## The volume per atom and density of crystals of two elements from calculation

I ran vdW-DF calculations in VASP for 12 crystals of two elements, and the table gives their volume per atom and density. I did not calculate the mean atomic mass. It comes directly from the chemical formula.

\begin{tabular}{lrrr}
\hline
crystal & volume per atom (Å³) & density (g/cm³) & mean atomic mass (u) \\
\hline
BN (zinc blende) & 6.1 & 3.4 & 12.4 \\
SiC (P6\_3mc) & 10.7 & 3.1 & 20.0 \\
AlRu (CsCl type) & 13.9 & 7.6 & 64.0 \\
HfSi2 (Cmcm) & 17.1 & 7.6 & 78.2 \\
AuPd (rock salt) & 20.4 & 12.3 & 151.7 \\
ZnS (wurtzite) & 21.2 & 3.8 & 48.7 \\
GaP (zinc blende) & 21.7 & 3.9 & 50.3 \\
GaP (wurtzite) & 21.7 & 3.9 & 50.3 \\
SnSe2 (CdI2 type) & 29.5 & 5.2 & 92.2 \\
CaCl2 (rutile) & 29.9 & 2.1 & 37.0 \\
InTe (rock salt) & 33.6 & 6.0 & 121.2 \\
PbTe (rock salt) & 37.5 & 7.4 & 167.4 \\
\hline
\end{tabular}

The mean atomic mass and the density tend to move together in this set: crystals with a higher mean atomic mass usually have a higher density. An exception to this is InTe. Its mean atomic mass (121.2 u) is higher than that of AlRu (64.0 u), yet its density (6.0 g/cm³) is lower than the 7.6 g/cm³ of AlRu. Density is mean atomic mass over volume per atom, so InTe can be less dense than AlRu while having heavier atoms. Its atoms take up more room, 33.6 Å³ against 13.9 Å³. The highest density in the table belongs to AuPd (12.3 g/cm³), the lowest to CaCl2 (2.1 g/cm³).